For 8 crystals that contain palladium, we calculated the formation energy and elastic constant C12 with SevenNet-l3i5, using SevenNet, and the results are collected in the table below.

| crystal | structure | formation energy (eV/atom) | C12 (GPa) |
|---|---|---|---|
| Zn2AgAuPd2 | P-6m2 | -0.2982 | 168.88 |
| GaNiCuPd | F-43m | -0.3272 | 169.11 |
| CdPd | CsCl type | -0.3980 | 111.11 |
| CoPdSi | P6_3/mmc | -0.4367 | 228.37 |
| CaZrPd2Sn2 | R3m | -0.7684 | 69.99 |
| Mg3Ni8Pd | P-4m2 | -0.1854 | 88.49 |
| CuPd2Ge | Heusler | -0.3484 | 144.75 |
| Co3PdSi4 | R3 | -0.5288 | 175.58 |

Across these crystals, knowing the formation energy says little about the elastic constant C12. Of all the entries, Mg3Ni8Pd reaches the highest formation energy, -0.1854 eV/atom, whereas CaZrPd2Sn2 shows the lowest, -0.7684 eV/atom.